# Data on films with (0001) faces: mean nearest-neighbour distance, density of states near the Fermi level, work function and surface energy

The table lists the mean nearest-neighbour distance, density of states near the Fermi level, work function and surface energy of 12 films with (0001) faces, calculated with r2SCAN in the unnamed plane-wave code.

| crystal | crystal structure | film | mean nearest-neighbour distance (Å) | DOS within 0.2 eV of the Fermi level (states/eV per atom) | work function (eV) | surface energy (J/m²) |
|---|---|---|---|---|---|---|
| BaMo3Te3(0001) | P6_3/m | 11.4 Å | 2.817 | 0.5 | 3.3 | 0.760 |
| Ti2O3(0001) | R-3c | 11.5 Å | 1.955 | 0.9 | 3.4 | 1.847 |
| Pt2Si3(0001) | P6_3/mmc | 18.1 Å | 2.439 | 0.3 | 4.3 | 1.278 |
| Ti4Al3(0001) | P6_3/m | 11.2 Å | 2.726 | 0.9 | 4.3 | 1.892 |
| TaGe2(0001) | P6_222 | 4.5 Å | 2.631 | 0.6 | 4.3 | 1.694 |
| Ag(0001) | P6_3/mmc | 16.5 Å | 2.889 | 0.3 | 4.4 | 0.895 |
| Cu2Sn3(0001) | P6_3/mmc | 18.8 Å | 2.634 | 0.3 | 4.4 | 0.612 |
| Ga3Pt2(0001) | P-3m1 | 21.0 Å | 2.542 | 0.2 | 4.5 | 1.211 |
| Ti(0001) | hcp | 11.5 Å | 2.775 | 1.4 | 4.6 | 2.198 |
| Ru3Mo(0001) | P6_3/mmc | 8.6 Å | 2.543 | 0.9 | 4.6 | 2.559 |
| PaPt3(0001) | P6_3/mmc | 5.0 Å | 2.843 | 0.4 | 4.8 | 1.419 |
| Co(0001) | hcp | 6.0 Å | 2.435 | 1.0 | 5.1 | 2.310 |

Of all entries, Ru3Mo(0001) has the highest surface energy (2.559 J/m²) and Cu2Sn3(0001) the lowest (0.612 J/m²). Across the table, the surface energy tends to be higher in crystals whose density of states near the Fermi level is higher. BaMo3Te3(0001) and Pt2Si3(0001) go against this tendency. The density of states near the Fermi level of BaMo3Te3(0001) is higher (0.5 states/eV per atom against 0.3 states/eV per atom), yet its surface energy is lower: 0.760 J/m² against 1.278 J/m². Of the crystals, 3 contain titanium. Their mean surface energy is 1.979 J/m², compared with 1.415 J/m² for the remainder.